## The volume per atom and minimum direct gap of crystals of space group P2/m

We calculated the volume per atom and minimum direct gap for 6 crystals of space group P2/m with RPBE in SIESTA, and the results are listed below. Unlike the other columns, the mean atomic mass is not calculated from the crystal structure but from the formula alone. Calculations of this kind say nothing about whether each of these crystals can be made, and some of them exist only on paper.

```
crystal     mean atomic mass (u)  volume per atom (Å³)  minimum direct gap (eV)
VZn4AlO8                      33                  10.8                     0.81
VAlCd4O8                      47                  12.4                     0.51
Y2ScAlN4                      38                  12.7                     0.37
Y2ScInN4                      49                  13.9                     0.86
BaSrZrHfO6                    59                  15.0                     3.47
Na2LiSc3S6                    32                  19.3                     0.16
```

- The largest volume per atom belongs to Na2LiSc3S6 (19.3 Å³), and the smallest to VZn4AlO8 (10.8 Å³).
- If you compare the mean atomic mass with the volume per atom, no clear pattern shows up in this table.
- If you take only the 3 crystals that contain aluminium, their volume per atom averages 12.0 Å³, compared with 16.1 Å³ for the rest.